Crystals of two elements: minimum direct gaps from calculation

GPAW with local orbitals calculations at the PBE level supplied the minimum direct gaps of the 11 crystals of two elements collected here. These calculations start from structures that had already been relaxed with PBEsol. Unlike the other columns, the mean atomic mass comes straight from the formula rather than from the calculations.

```
crystal             minimum direct gap (eV)  mean atomic mass (u)
Ga2O3 (Cmcm)                          1.448                  37.5
SiC (P6_3mc)                          3.144                  20.0
ZnTe (zinc blende)                    1.378                  96.5
Si11Sn (Cm)                           0.427                  35.6
Ge3N4 (P6_3/m)                        2.136                  39.1
SiO2 (P3_221)                         6.206                  20.0
WO3 (Imma)                            0.499                  58.0
SiO2 (P4_12_12)                       6.003                  20.0
Sc2O3 (R-3m)                          2.313                  27.6
TiO2 (I4_1/amd)                       2.325                  26.6
SnF2 (rutile)                         2.696                  52.2
```

In most rows, mean atomic mass and minimum direct gap pull in opposite directions: a higher mean atomic mass usually comes with a smaller minimum direct gap. SnF2 and Si11Sn do not fit the pattern. The mean atomic mass of SnF2, 52.2 u, is higher than that of Si11Sn, 35.6 u, but its minimum direct gap is larger: 2.696 eV versus 0.427 eV.

Si11Sn has the smallest minimum direct gap in the set, 0.427 eV, while that of SiO2 (P3_221) is the largest, at 6.206 eV. The 4 crystals that contain silicon have a mean minimum direct gap of 3.945 eV, against 1.828 eV for the rest.